Calculated volume per atom, formation energy and density for crystals of space group Cm

For 14 crystals of space group Cm, volume per atom, formation energy and density were calculated with PET-OMat-S using UPET 0.3.1. The results are tabulated below. Unlike the other columns, the mean atomic mass comes from the formula alone.

| crystal | volume per atom (Å³) | formation energy (eV/atom) | density (g/cm³) | mean atomic mass (u) |
|---|---|---|---|---|
| Al3B5N8 | 7.7 | -1.00 | 3.3 | 15 |
| SiGeSnN4 | 10.7 | -0.18 | 6.1 | 39 |
| CoCu | 11.4 | 0.12 | 9.0 | 61 |
| Si2SnC3 | 12.4 | 0.21 | 4.7 | 35 |
| Co3NiRuSi10 | 13.4 | -0.40 | 5.1 | 41 |
| Al2GaInP4 | 22.1 | -0.46 | 3.4 | 45 |
| Y2In3BP6 | 24.0 | -0.39 | 4.1 | 60 |
| Si2Ge3Sn | 24.3 | 0.07 | 4.5 | 65 |
| In5AsP3N | 24.6 | -0.11 | 5.1 | 76 |
| Zn6Te5S | 27.9 | -0.50 | 5.3 | 89 |
| ZnCd4Te2Se2S | 30.0 | -0.55 | 5.3 | 96 |
| Ga3SbTe5Se | 31.6 | -0.20 | 5.5 | 105 |
| GeBi3 | 32.4 | 0.15 | 9.0 | 175 |
| GeSnSb2Te5 | 33.7 | -0.13 | 5.9 | 119 |

Where the mean atomic mass is higher, the volume per atom is mostly larger as well. Against this tendency, CoCu has a higher mean atomic mass than Co3NiRuSi10 (61 u against 41 u) and still a smaller volume per atom (11.4 Å³ against 13.4 Å³).